Crystals that contain nickel: bulk modulus, Debye temperature and minimum optical phonon frequency

Using MACE 0.3.16 at the MACE-MPA-0 level, we obtain the bulk modulus, Debye temperature and minimum optical phonon frequency for 13 crystals that contain nickel. The table below summarizes them.

| crystal | bulk modulus (GPa) | elastic Debye temperature (K) | min. optical phonon at Γ (cm⁻¹) |
|---|---|---|---|
| NiPdSiGe (Pmc2_1) | 131.23 | 374.8 | 104.44 |
| Ti5Ni3 (P4/mmm) | 136.42 | 346.9 | 69.16 |
| ScNiP (half-Heusler) | 138.56 | 497.4 | 257.18 |
| Hf2TaNiSi4 (Pm) | 163.91 | 337.0 | 84.10 |
| Hf2CoNi3Si4 (C222) | 166.72 | 429.2 | 75.15 |
| Co2NiCu (R3m) | 179.32 | 464.2 | 93.15 |
| Al3NiRhRu (P4mm) | 184.26 | 531.4 | 110.42 |
| Co3Ni2Si10 (C2/m) | 190.54 | 530.3 | 109.07 |
| TiTaNbNi9 (P4mm) | 191.50 | 398.4 | 77.43 |
| CoNi6Cu (P4/mmm) | 197.34 | 485.0 | 145.21 |
| Ni3Ir (Pmm2) | 241.51 | 408.6 | 112.87 |
| TaCo8NiW2 (Pmm2) | 251.67 | 479.7 | 94.05 |
| CoNiB2 (P4/mmm) | 363.90 | 711.8 | 138.59 |

ScNiP shows the highest minimum optical phonon frequency in the table (257.18 cm⁻¹), while Ti5Ni3 shows the lowest (69.16 cm⁻¹). Crystals with a higher Debye temperature mostly have a higher minimum optical phonon frequency as well. Hf2CoNi3Si4 and NiPdSiGe depart from the trend. With a Debye temperature of 429.2 K, Hf2CoNi3Si4 exceeds NiPdSiGe (374.8 K), yet the minimum optical phonon frequency of Hf2CoNi3Si4, 75.15 cm⁻¹, is lower than that of NiPdSiGe, 104.44 cm⁻¹.